What this table holds is the shear modulus, density, bulk modulus and volume per atom of 12 crystals that contain phosphorus. None of it is measured: every value comes from PBEsol calculations run in VASP.

| crystal | shear modulus (GPa) | density (g/cm³) | bulk modulus (GPa) | volume per atom (Å³) |
|---|---|---|---|---|
| Ta3P2C (R32) | 108.42 | 12.03 | 236 | 14.19 |
| Tl2Pt10AsP (Pmmm) | 59.09 | 18.10 | 219 | 16.16 |
| NiP2O6 (P-31m) | 128.40 | 4.74 | 208 | 8.43 |
| GaBAsP (Pmm2) | 74.32 | 4.66 | 107 | 16.60 |
| As2PN5 (Cm) | 80.28 | 4.91 | 105 | 10.60 |
| Al2Ga3InP6 (R3) | 45.00 | 3.71 | 81 | 21.02 |
| Ga5InP6 (P3m1) | 47.53 | 4.29 | 81 | 20.92 |
| In2BAsP2 (Imm2) | 44.66 | 5.03 | 80 | 20.77 |
| GaInAsP (Pmm2) | 36.44 | 5.03 | 68 | 23.95 |
| Ga5Sb2As2P (R3m) | 36.07 | 5.25 | 62 | 24.45 |
| GaIn2Bi2P (I-4m2) | 19.29 | 6.61 | 45 | 31.35 |
| Sr2PBr (R-3m) | 20.42 | 3.86 | 33 | 30.80 |

Of all the crystals here, the bulk modulus is highest for Ta3P2C (236 GPa) and lowest for Sr2PBr (33 GPa). The shear modulus and the bulk modulus go the same way on the whole, in that the higher the one, the higher the other, as a rule rather than without fail. Compare As2PN5 with Tl2Pt10AsP. The shear modulus is higher for As2PN5 (80.28 GPa against 59.09 GPa), but the bulk modulus of As2PN5 is lower (105 GPa against 219 GPa). The 6 crystals that contain gallium have a mean bulk modulus of 74 GPa, while the others average 147 GPa.